# Calculated substitution energy, distance to the site's neighbours and maximum atomic spin moment of point defects in crystals that contain iron

We start with 6 point defects in crystals that contain iron. Their substitution energy, distance to the site's neighbours and maximum atomic spin moment were calculated with PBE in the unnamed plane-wave code, and the table shows the results.

```json
[
  {"crystal": "ScFeGe", "crystal structure": "P-62m", "defect": "Ru-doped, cell of 27 atoms", "substitution energy (eV)": -0.59, "mean distance to neighbours (Å)": 2.63, "max. spin moment of an atom (μB)": 2.14},
  {"crystal": "Fe", "crystal structure": "bcc", "defect": "Mn-doped, cell of 32 atoms", "substitution energy (eV)": 0.20, "mean distance to neighbours (Å)": 2.44, "max. spin moment of an atom (μB)": 2.40},
  {"crystal": "Fe2Ni", "crystal structure": "I4/mmm", "defect": "Pt-doped, −2% biaxial strain in the (001) plane, cell of 27 atoms", "substitution energy (eV)": -0.25, "mean distance to neighbours (Å)": 2.57, "max. spin moment of an atom (μB)": 2.51},
  {"crystal": "CsFeS2", "crystal structure": "Immm", "defect": "P-doped, cell of 32 atoms", "substitution energy (eV)": 1.61, "mean distance to neighbours (Å)": 2.14, "max. spin moment of an atom (μB)": 2.69},
  {"crystal": "FeCu2GeS4", "crystal structure": "I-42m", "defect": "Sb-doped, cell of 32 atoms", "substitution energy (eV)": 1.07, "mean distance to neighbours (Å)": 2.55, "max. spin moment of an atom (μB)": 2.97},
  {"crystal": "Fe2TeO6", "crystal structure": "P4_2/mnm", "defect": "Nb-doped, cell of 36 atoms", "substitution energy (eV)": -5.87, "mean distance to neighbours (Å)": 2.01, "max. spin moment of an atom (μB)": 3.53}
]
```

The maximum atomic spin moment runs against the distance to the site's neighbours here. In most pairs of crystals, the one with the larger distance to the site's neighbours has the smaller maximum atomic spin moment. Pt-doped Fe2Ni and Mn-doped Fe are an example that does not fit. Although the distance to the site's neighbours of Pt-doped Fe2Ni is larger (2.57 Å, versus 2.44 Å for Mn-doped Fe), its maximum atomic spin moment is larger (2.51 μB, versus 2.40 μB). The maximum atomic spin moment is largest for Nb-doped Fe2TeO6 (3.53 μB) and smallest for Ru-doped ScFeGe (2.14 μB).

We treat every defect as neutral, and the defect energies assume that atoms are exchanged with the pure elements.